## Point defects in crystals that contain germanium: change in volume per atom, maximum gap near the Fermi level and distance to the site's neighbours

For 6 point defects in crystals that contain germanium, the change in volume per atom, maximum gap near the Fermi level and distance to the site's neighbours were calculated with PBE+D3(BJ) using GPAW. The results are collected in the following table.

```
crystal     crystal structure                                                              defect  change in volume (%)  max. gap near the Fermi level (eV)  mean distance to neighbours (Å)
GeSn4Se5S5               P3m1                                                            6.67% Cl                 0.766                               0.203                             2.78
GeP                      C2/m                                          Si-doped, cell of 36 atoms                −0.369                               0.304                             2.34
GeSnS4                   P3m1                                                            6.25% Cl                 1.558                               0.535                             2.66
Ge2CO2                  I-4m2  F-doped, −0.5% biaxial strain in the (001) plane, cell of 25 atoms                 2.166                               1.186                             1.98
HfTiGe2O8                Pmm2                                                            6.25% Cl                 0.390                               1.352                             2.50
SiGe5N8                    Pm                                                              20% Al                 0.496                               2.453                             1.86
```

The change in volume per atom ranges from −0.369 % for Si-doped GeP to 2.166 % for F-doped Ge2CO2. Comparing the columns for distance to the site's neighbours and change in volume per atom reveals no consistent trend.